Crystals of the CsCl type: density of states near the Fermi level and Fermi velocity

Here are density of states near the Fermi level and Fermi velocity for 9 crystals of the CsCl type. The calculations used PBEsol and were carried out in Quantum ESPRESSO 7.5. Geometries were taken from a PBE relaxation done beforehand. The mean atomic mass is not a result of the calculations. It follows from the formula.

| crystal | DOS within 0.2 eV of the Fermi level (states/eV per atom) | mean Fermi velocity (×10⁵ m/s) | mean atomic mass (u) |
|---|---|---|---|
| LiPb | 0.36 | 13.56 | 107 |
| AlAg | 0.45 | 9.21 | 67 |
| TaW | 0.73 | 6.73 | 182 |
| CuPt | 1.07 | 3.04 | 129 |
| CsRb | 1.09 | 5.35 | 109 |
| RhGe | 1.19 | 3.35 | 88 |
| FePd | 1.51 | 2.64 | 81 |
| CoPt | 1.73 | 2.35 | 127 |
| TiTa | 2.06 | 3.65 | 114 |

A higher density of states near the Fermi level tends to go with a lower Fermi velocity. Compare TiTa with CuPt. The density of states near the Fermi level of TiTa, 2.06 states/eV per atom, is higher than the 1.07 states/eV per atom of CuPt. The Fermi velocity of TiTa, 3.65 ×10⁵ m/s, is higher than the 3.04 ×10⁵ m/s of CuPt. This goes against the tendency. The Fermi velocity ranges from 2.35 ×10⁵ m/s for CoPt to 13.56 ×10⁵ m/s for LiPb.